Listed below are 15 crystals of space group Amm2 that contain nitrogen with their Drude plasma energy, product of resistivity and mean free path and lattice parameter a, as calculated with PBEsol in the unnamed plane-wave code.

| crystal | Drude plasma energy (eV) | resistivity × mean free path (×10⁻¹⁶ Ω m²) | a (Å) |
|---|---|---|---|
| Ta2VCN2 | 3.5 | 20.5 | 2.879 |
| Nb3CN2 | 3.5 | 19.9 | 2.905 |
| V3CN2 | 3.3 | 16.9 | 2.672 |
| ZrTi2VN2 | 3.3 | 15.1 | 3.040 |
| TiTaNbN3 | 3.3 | 15.0 | 2.804 |
| Hf2TiNbN2 | 3.8 | 14.9 | 3.141 |
| Ti3SiN2 | 3.0 | 14.6 | 2.944 |
| ZrHfTi2N2 | 3.7 | 14.4 | 3.132 |
| HfTi3N2 | 3.8 | 13.5 | 3.064 |
| Ta2WN3 | 4.3 | 13.0 | 2.865 |
| ZrVW2N2 | 3.6 | 13.0 | 2.976 |
| NbW2CN2 | 4.3 | 12.8 | 2.842 |
| VW2CN2 | 4.4 | 11.9 | 2.776 |
| ZrTiW2N2 | 4.2 | 11.3 | 3.019 |
| ZrNbW2N2 | 4.0 | 11.3 | 3.015 |

Crystals with a larger product of resistivity and mean free path tended to have a lower Drude plasma energy. Not every crystal followed this tendency. Ta2VCN2, with a product of resistivity and mean free path of 20.5 ×10⁻¹⁶ Ω m², had a larger product of resistivity and mean free path than Ti3SiN2 (14.6 ×10⁻¹⁶ Ω m²), yet its Drude plasma energy of 3.5 eV was higher than the 3.0 eV of Ti3SiN2. A mean product of resistivity and mean free path of 12.2 ×10⁻¹⁶ Ω m² was found for the 6 crystals that contain tungsten, compared with 16.1 ×10⁻¹⁶ Ω m² for the remainder.